### Substitution energy, distance to the site's neighbours and density of states near the Fermi level of point defects in crystals that contain molybdenum

We calculate the substitution energy, distance to the site's neighbours and density of states near the Fermi level of 10 point defects in crystals that contain molybdenum with PBEsol in the unnamed plane-wave code and collect the values in the table below.

```json
[
  {"crystal": "VMoN2", "crystal structure": "P-3m1", "defect": "C-doped, cell of 36 atoms", "substitution energy (eV)": 1.308, "mean distance to neighbours (Å)": 2.1038, "DOS within 0.4 eV of the Fermi level (states/eV per atom)": 0.4},
  {"crystal": "TiMoN", "crystal structure": "Imma", "defect": "O-doped, cell of 30 atoms", "substitution energy (eV)": -1.261, "mean distance to neighbours (Å)": 2.1268, "DOS within 0.4 eV of the Fermi level (states/eV per atom)": 0.6},
  {"crystal": "Ta2WMoP4", "crystal structure": "Amm2", "defect": "As-doped, cell of 24 atoms", "substitution energy (eV)": 1.031, "mean distance to neighbours (Å)": 2.5373, "DOS within 0.4 eV of the Fermi level (states/eV per atom)": 0.3},
  {"crystal": "W3MoSi8", "crystal structure": "P2/m", "defect": "Nb-doped, cell of 24 atoms", "substitution energy (eV)": -0.341, "mean distance to neighbours (Å)": 2.6228, "DOS within 0.4 eV of the Fermi level (states/eV per atom)": 0.2},
  {"crystal": "W2MoSi4Ge2", "crystal structure": "Fmm2", "defect": "Ti-doped, cell of 27 atoms", "substitution energy (eV)": -0.552, "mean distance to neighbours (Å)": 2.6402, "DOS within 0.4 eV of the Fermi level (states/eV per atom)": 0.2},
  {"crystal": "WMo", "crystal structure": "C2/m", "defect": "V-doped, cell of 24 atoms", "substitution energy (eV)": -0.452, "mean distance to neighbours (Å)": 2.7013, "DOS within 0.4 eV of the Fermi level (states/eV per atom)": 0.6},
  {"crystal": "TiAl4Mo", "crystal structure": "Amm2", "defect": "Zn-doped, cell of 36 atoms", "substitution energy (eV)": 0.229, "mean distance to neighbours (Å)": 2.7891, "DOS within 0.4 eV of the Fermi level (states/eV per atom)": 0.6},
  {"crystal": "Mo3Ge", "crystal structure": "Pm-3n", "defect": "Nb-doped, cell of 32 atoms", "substitution energy (eV)": -0.510, "mean distance to neighbours (Å)": 2.8644, "DOS within 0.4 eV of the Fermi level (states/eV per atom)": 0.5},
  {"crystal": "TiNb2Mo4", "crystal structure": "Fmm2", "defect": "Hf-doped, cell of 28 atoms", "substitution energy (eV)": 0.341, "mean distance to neighbours (Å)": 2.9922, "DOS within 0.4 eV of the Fermi level (states/eV per atom)": 0.8},
  {"crystal": "ZrMo2", "crystal structure": "I4_1/amd", "defect": "Hf-doped, −0.8% biaxial strain in the (001) plane, cell of 24 atoms", "substitution energy (eV)": -0.093, "mean distance to neighbours (Å)": 3.1444, "DOS within 0.4 eV of the Fermi level (states/eV per atom)": 0.6}
]
```

Knowing the substitution energy tells us little about the density of states near the Fermi level here. The substitution energy peaks at 1.308 eV for C-doped VMoN2 and bottoms out at -1.261 eV for O-doped TiMoN.